Results: bulk modulus, elastic constant C44, shear modulus and mean nearest-neighbour distance of crystals of two elements

For 10 crystals of two elements, we calculated the bulk modulus, elastic constant C44, shear modulus and mean nearest-neighbour distance with PBE+D3(BJ) in VASP, and the results are collected below.

| crystal | structure | bulk modulus (GPa) | C44 (GPa) | shear modulus (GPa) | mean nearest-neighbour distance (Å) |
|---|---|---|---|---|---|
| SnO2 | P6_3mc | 68.56 | 19.77 | 44 | 2.117 |
| WO2 | P6_3/mmc | 109.57 | 10.46 | 61 | 2.051 |
| SnO2 | P4_2/mnm | 181.13 | 87.08 | 85 | 2.078 |
| LuH2 | fluorite | 97.07 | 81.69 | 64 | 2.152 |
| Sc2Se3 | R-3m | 39.22 | 13.61 | 24 | 2.641 |
| PtPb2 | I4/mmm | 56.64 | 6.10 | 11 | 2.961 |
| CdO | zinc blende | 97.88 | 27.00 | 15 | 2.215 |
| BiSe | P-3m1 | 41.96 | 31.65 | 22 | 2.935 |
| BeTe | wurtzite | 61.76 | 34.44 | 42 | 2.416 |
| InSb | zinc blende | 41.60 | 25.68 | 19 | 2.834 |

Of all the entries, PtPb2 comes out with the largest mean nearest-neighbour distance (2.961 Å) and WO2 with the smallest mean nearest-neighbour distance (2.051 Å). On the whole, crystals with a larger mean nearest-neighbour distance have a lower bulk modulus, though the trend is not strict. This does not hold for PtPb2 and Sc2Se3. The mean nearest-neighbour distance of PtPb2 is larger (2.961 Å against 2.641 Å), but its bulk modulus of 56.64 GPa is higher than the 39.22 GPa of Sc2Se3. Another counter-example: although CdO has a larger mean nearest-neighbour distance than SnO2 (P6_3mc) (2.215 Å and 2.117 Å respectively), its bulk modulus is higher, at 97.88 GPa compared with 68.56 GPa. The mean nearest-neighbour distance of WO2 and of SnO2 (P4_2/mnm) is nearly identical, at 2.051 Å and 2.078 Å, yet the bulk modulus is 109.57 GPa for WO2 and 181.13 GPa for SnO2 (P4_2/mnm).